# Maximum zone-centre phonon frequency without LO shift, estimated Vickers hardness and volume per atom: results for crystals that contain silicon

This table holds maximum zone-centre phonon frequency without LO shift, estimated Vickers hardness and volume per atom for 16 crystals that contain silicon. The calculations used PET-OMat-S as implemented in UPET. The mean atomic mass was not computed. It is taken from each formula.

| crystal | mean atomic mass (u) | max. phonon at Γ, no LO shift (cm⁻¹) | estimated Vickers hardness (GPa) | volume per atom (Å³) |
|---|---|---|---|---|
| SiGe5N8 (R-3m) | 35.9 | 808.58 | 27 | 9.909 |
| Si3Sn3N8 (R3) | 39.5 | 919.99 | 12 | 12.464 |
| Si3GeC2 (C222_1) | 30.2 | 709.64 | 17 | 13.506 |
| Si3C (P-4m2) | 24.1 | 635.32 | 11 | 14.894 |
| Si7Ge4C3 (R3m) | 37.4 | 785.10 | 8 | 16.362 |
| Si9C (Imm2) | 26.5 | 714.07 | 10 | 18.005 |
| Si14SnC (P-42m) | 32.7 | 609.86 | 9 | 19.579 |
| Si13Ge (R3m) | 31.3 | 502.39 | 9 | 20.616 |
| Si4Ge4SnC (R3m) | 53.4 | 717.25 | 5 | 20.815 |
| Si11Sn (P-4m2) | 35.6 | 493.43 | 8 | 21.492 |
| Si4GeSn (Imm2) | 50.6 | 450.59 | 7 | 23.204 |
| Si4GeSn (P3m1) | 50.6 | 471.78 | 7 | 23.261 |
| Si5Sn2 (R3m) | 54.0 | 468.33 | 6 | 24.477 |
| Si5Sn3 (Pmm2) | 62.1 | 425.75 | 5 | 25.661 |
| Si5Sn3 (Cmm2) | 62.1 | 418.18 | 5 | 25.664 |
| Si3GeSn2 (Imm2) | 65.7 | 424.63 | 4 | 25.749 |

- A higher estimated Vickers hardness tends to go with a smaller volume per atom.
- The trend fails for Si4GeSn (P3m1) and Si4Ge4SnC. Si4GeSn (P3m1) has the higher estimated Vickers hardness of the two, 7 GPa against 5 GPa. Still, its volume per atom is larger, at 23.261 Å³ against 20.815 Å³.
- A further case is Si14SnC against Si7Ge4C3. With 9 GPa, Si14SnC's estimated Vickers hardness is higher than the 8 GPa of Si7Ge4C3. Even so, Si14SnC's volume per atom of 19.579 Å³ is larger than the 16.362 Å³ of Si7Ge4C3.
- The estimated Vickers hardness is highest for SiGe5N8, with 27 GPa, and lowest for Si3GeSn2, with 4 GPa.